# Films with (010) faces that contain gallium: calculated mean nearest-neighbour distance and band gap

The table that follows reports the mean nearest-neighbour distance and band gap of 20 films with (010) faces that contain gallium, each calculated with PBEsol in GPAW 26.7.0.

| crystal | crystal structure | film | mean nearest-neighbour distance (Å) | band gap (eV) |
|---|---|---|---|---|
| SrAl2Ga2(010) | C2/m | 6.6 Å | 2.7696 | 0.0 |
| NaHfGa8(010) | C2/m | 4.5 Å | 2.7503 | 0.0 |
| ZnAl2Ga2Pt(010) | R3m | 4.2 Å | 2.5071 | 0.0 |
| Ga3Bi2As(010) | Imm2 | 19.4 Å | 2.5606 | 0.0 |
| Zn2Al2Ga(010) | – | 14 Å, Ga at the surface | 2.7826 | 0.0 |
| Al2GaBi3(010) | Imm2 | 6.7 Å | 2.7476 | 0.0 |
| BaScGa8(010) | C2/m | 9.2 Å | 2.6721 | 0.0 |
| Ga(010) | Cmce | 3.8 Å | 2.6282 | 0.0 |
| AlGa4As5(010) | Cm | 6.0 Å | 2.4548 | 0.2 |
| AlGa2As3(010) | Cm | 6.0 Å | 2.4552 | 0.2 |
| Ga5InAs6(010) | Cm | 6.1 Å | 2.4722 | 0.2 |
| GaInS3(010) | Cc | 10.0 Å | 2.2865 | 0.6 |
| AlGa3SbAs3(010) | Cm | 10.2 Å | 2.4733 | 0.6 |
| AlGa2SbAs2(010) | Imm2 | 8.3 Å | 2.4857 | 0.7 |
| AlGaSe3(010) | Cm | 3.8 Å | 2.3624 | 0.9 |
| GaCuTeSe(010) | Cc | 8.2 Å | 2.4137 | 1.0 |
| Ga3InAs4(010) | Cm | 8.2 Å | 2.4634 | 1.3 |
| AlGa2InS6(010) | Cm | 5.5 Å | 2.2713 | 1.6 |
| CsGaSe3(010) | P2_1/c | 12.8 Å | 2.6323 | 1.8 |
| LiGaS2(010) | Pna2_1 | 11.8 Å | 2.2871 | 2.9 |

- Crystals with a larger mean nearest-neighbour distance tend to have a smaller band gap.
- The trend does not hold for CsGaSe3(010) and AlGa4As5(010). Although the mean nearest-neighbour distance of CsGaSe3(010), 2.6323 Å, is larger than that of AlGa4As5(010), 2.4548 Å, its band gap is larger, at 1.8 eV against 0.2 eV.
- The comparison of Ga3InAs4(010) with GaInS3(010) departs from the tendency as well, since Ga3InAs4(010) has the larger mean nearest-neighbour distance, 2.4634 Å compared with 2.2865 Å, while its band gap is larger, at 1.3 eV against 0.6 eV.
- Of all the entries, Zn2Al2Ga(010) reaches the largest mean nearest-neighbour distance, 2.7826 Å, whereas AlGa2InS6(010) shows the smallest, 2.2713 Å.
- GaInS3(010) and LiGaS2(010) have nearly the same mean nearest-neighbour distance (2.2865 Å and 2.2871 Å), but their band gap differs clearly, at 0.6 eV and 2.9 eV.